This table gives calculated values, not measured ones: the densities of states near the Fermi level of 12 crystals of space group Cm that contain sulfur, obtained with r2SCAN+rVV10 in VASP. Before these calculations, we relax all crystal structures with r2SCAN+D3(BJ). We take the mean atomic mass from the formula, not from the calculations.

<table>
<tr><th>crystal</th><th>mean atomic mass (u)</th><th>DOS within 0.2 eV of the Fermi level (states/eV per atom)</th></tr>
<tr><td>ZrMoS4</td><td>52.6</td><td>0.540</td></tr>
<tr><td>NbMoS4</td><td>52.8</td><td>0.461</td></tr>
<tr><td>MoSnS4</td><td>57.1</td><td>0.291</td></tr>
<tr><td>TiWS4</td><td>60.0</td><td>0.465</td></tr>
<tr><td>TaNbPdS6</td><td>63.6</td><td>0.120</td></tr>
<tr><td>TiSnSe2S2</td><td>64.8</td><td>0.195</td></tr>
<tr><td>HfMoS4</td><td>67.1</td><td>0.484</td></tr>
<tr><td>NbWS4</td><td>67.5</td><td>0.408</td></tr>
<tr><td>ReMoS4</td><td>68.4</td><td>0.466</td></tr>
<tr><td>NbSnSe2S2</td><td>72.3</td><td>0.410</td></tr>
<tr><td>NbWTe2S2</td><td>99.3</td><td>0.611</td></tr>
<tr><td>Pt2Se3S</td><td>109.9</td><td>0.078</td></tr>
</table>

Of all entries, NbWTe2S2 reaches the highest density of states near the Fermi level (0.611 states/eV per atom), while Pt2Se3S shows the lowest (0.078 states/eV per atom). Sorting by mean atomic mass leaves the density of states near the Fermi level without a recognizable pattern. For the 3 crystals that contain selenium, the mean density of states near the Fermi level comes to 0.228 states/eV per atom. The remaining crystals average 0.427 states/eV per atom.